For 13 films that contain ruthenium, I calculated surface energy and mean nearest-neighbour distance with PBEsol in Quantum ESPRESSO, and the table collects them.

\begin{tabular}{lrrrr}
\hline
crystal & crystal structure & film & surface energy (J/m²) & mean nearest-neighbour distance (Å) \\
\hline
Y3Ru(010) & Pnma & 4.5 Å & 0.99 & 2.70 \\
GaRu3(100) & I4/mmm & 5.6 Å & 2.76 & 2.58 \\
Al3Ru2(001) & I4/mmm & 14.2 Å & 1.45 & 2.52 \\
NiPtRu2(110) & Pmmm & 6.5 Å & 2.31 & 2.51 \\
RuRe(10-10) & R-3m & 3.9 Å & 3.43 & 2.50 \\
Mn2RuGe(100) & Ama2 & 6.1 Å & 2.32 & 2.49 \\
CoRu3(100) & Imm2 & 8.0 Å & 3.49 & 2.48 \\
LaRu2P2(101) & I4/mmm & 11.3 Å & 1.76 & 2.45 \\
RuMoSi(110) & half-Heusler & 10.2 Å & 2.71 & 2.43 \\
Ru2Si(001) & Pnma & 14.8 Å & 2.70 & 2.42 \\
PdRuSi4(11-20) & R-3m & 4.0 Å & 1.28 & 2.40 \\
NiRuGe2(100) & Pmn2\_1 & 6.3 Å & 1.86 & 2.35 \\
NiRuSi4(100) & C2/m & 12.4 Å & 1.42 & 2.32 \\
\hline
\end{tabular}

CoRu3(100) has the highest surface energy here (3.49 J/m²), and Y3Ru(010) the lowest (0.99 J/m²). There's no obvious connection between surface energy and mean nearest-neighbour distance in these numbers.